## Computed in-plane Young's modulus, band gap and mean nearest-neighbour distance across sheets that contain selenium

This table gathers calculated values of in-plane Young's modulus, band gap and mean nearest-neighbour distance for 8 sheets that contain selenium. The calculations used r2SCAN and were run in VASP.

```
crystal      in-plane Young's modulus (N/m)  band gap (eV)  mean nearest-neighbour distance (Å)
PbPSe3                                 16.1           1.91                                2.375
ReSeS                                  41.0           0.00                                2.434
NbAsSe4                                45.4           0.23                                2.500
TaAsSe4                                46.5           0.23                                2.511
NbSe2                                  84.4           0.00                                2.606
GeSb2Te2Se2                            84.4           0.77                                2.860
NbSeS                                  90.3           0.00                                2.518
TaSeS                                 104.1           0.00                                2.515
```

Among these crystals, GeSb2Te2Se2 has the largest mean nearest-neighbour distance (2.860 Å) and PbPSe3 the smallest (2.375 Å). As a general tendency, the in-plane Young's modulus is higher in crystals whose mean nearest-neighbour distance is larger. GeSb2Te2Se2 and TaSeS go against this trend: GeSb2Te2Se2 has the larger mean nearest-neighbour distance of the two (2.860 Å against 2.515 Å), yet its in-plane Young's modulus is lower (84.4 N/m against 104.1 N/m). A similar mean nearest-neighbour distance does not mean a similar in-plane Young's modulus: TaAsSe4 and TaSeS have 2.511 Å and 2.515 Å, but 46.5 N/m and 104.1 N/m.